## Crystals that contain fluorine: volume per atom and band gap

Here we have 17 crystals that contain fluorine, and the table gives their volume per atom and band gap as we calculate them with PBE in GPAW 26.7.0.

```json
[
  {"crystal": "Rb2ScInF6 (Fm-3m)", "volume per atom (Å³)": 20.190, "band gap (eV)": 3.871},
  {"crystal": "Tl2SnF6 (P-3m1)", "volume per atom (Å³)": 18.228, "band gap (eV)": 4.375},
  {"crystal": "KCrF3 (C2/m)", "volume per atom (Å³)": 15.241, "band gap (eV)": 0.239},
  {"crystal": "Cs2SnF6 (P-3m1)", "volume per atom (Å³)": 20.703, "band gap (eV)": 5.476},
  {"crystal": "Hg3NF3 (Pm-3m)", "volume per atom (Å³)": 16.460, "band gap (eV)": 0.000},
  {"crystal": "CsRbClF (P4mm)", "volume per atom (Å³)": 35.628, "band gap (eV)": 4.793},
  {"crystal": "RbAgGeF6 (P3m1)", "volume per atom (Å³)": 17.149, "band gap (eV)": 2.939},
  {"crystal": "AgGeF6 (P-1)", "volume per atom (Å³)": 14.473, "band gap (eV)": 0.000},
  {"crystal": "Na2BrF (Pmmn)", "volume per atom (Å³)": 20.265, "band gap (eV)": 3.263},
  {"crystal": "BiF3 (ReO3 type)", "volume per atom (Å³)": 23.575, "band gap (eV)": 3.039},
  {"crystal": "SbF3 (ReO3 type)", "volume per atom (Å³)": 21.648, "band gap (eV)": 1.624},
  {"crystal": "K2AlF5 (P4/mmm)", "volume per atom (Å³)": 16.828, "band gap (eV)": 6.380},
  {"crystal": "AgF (rock salt)", "volume per atom (Å³)": 15.833, "band gap (eV)": 0.000},
  {"crystal": "RbK3Cl2F2 (Pm)", "volume per atom (Å³)": 29.256, "band gap (eV)": 4.983},
  {"crystal": "Cs2GeF6 (Fm-3m)", "volume per atom (Å³)": 21.522, "band gap (eV)": 5.993},
  {"crystal": "RbCuF3 (cubic perovskite)", "volume per atom (Å³)": 14.165, "band gap (eV)": 0.000},
  {"crystal": "ScHF2 (P4/mmm)", "volume per atom (Å³)": 15.928, "band gap (eV)": 3.008}
]
```

The volume per atom runs from 14.165 Å³ for RbCuF3 up to 35.628 Å³ for CsRbClF. When the band gap goes up, the volume per atom mostly goes up with it. Take K2AlF5 and BiF3. The band gap of K2AlF5 is larger, 6.380 eV against 3.039 eV, but its volume per atom, 16.828 Å³, is smaller than that of BiF3, 23.575 Å³. Group the 3 crystals that contain caesium together, and their mean volume per atom comes to 25.951 Å³. The rest come to 18.517 Å³. These calculations do not tell us whether all of these crystals can be made, and some of them exist only on paper.